**Crystals that contain sulfur: maximum zone-centre phonon frequency without LO shift, mean nearest-neighbour distance, formation energy and minimum optical phonon frequency**

For 13 crystals that contain sulfur, maximum zone-centre phonon frequency without LO shift, mean nearest-neighbour distance, formation energy and minimum optical phonon frequency were calculated with PET-MAD-S 1.6 using UPET. The results are tabulated below.

```
crystal       structure  max. phonon at Γ, no LO shift (cm⁻¹)  mean nearest-neighbour distance (Å)  formation energy (eV/atom)  min. optical phonon at Γ (cm⁻¹)
InBiS2            P-6m2                                287.42                               2.7364                       -0.16                           -59.74
Ge2SeS           P4/nmm                                281.34                               2.4656                       -0.17                          -132.81
CuGeAsS             R3m                                372.70                               2.2870                       -0.27                            63.48
CdHg4S5             R3m                                281.78                               2.5618                       -0.35                            16.69
InAuS2             P3m1                                308.13                               2.4580                       -0.35                            24.93
MgHg7Se2S6         P3m1                                350.29                               2.5628                       -0.41                            13.05
CdSn3S4            R-3m                                239.70                               2.8485                       -0.50                            22.11
Mg3WS6            Fm-3m                                492.55                               2.5508                       -0.51                          -215.03
Zn2Pb2TeSe2S       P3m1                                275.04                               2.6115                       -0.56                           -48.18
Zn2CdHg3S6         P3m1                                328.21                               2.4434                       -0.56                            18.86
Ga2SeS2            Imm2                                332.19                               2.3282                       -0.78                            56.22
V2SeS             P-6m2                                348.06                               2.4063                       -0.79                           183.24
AlGaS3               Cc                                496.07                               2.2339                       -1.06                            81.12
```

The mean nearest-neighbour distance ranges from 2.2339 Å for AlGaS3 to 2.8485 Å for CdSn3S4. The maximum zone-centre phonon frequency without LO shift and the mean nearest-neighbour distance largely run against each other: a higher maximum zone-centre phonon frequency without LO shift usually comes with a smaller mean nearest-neighbour distance. The trend does not hold for MgHg7Se2S6 and InAuS2. With 350.29 cm⁻¹ against 308.13 cm⁻¹, the maximum zone-centre phonon frequency without LO shift of MgHg7Se2S6 is higher, while its mean nearest-neighbour distance, 2.5628 Å against 2.4580 Å, is larger. In the phonon table, a negative frequency stands for an imaginary one. Any structure that has such a frequency is not stable in this form.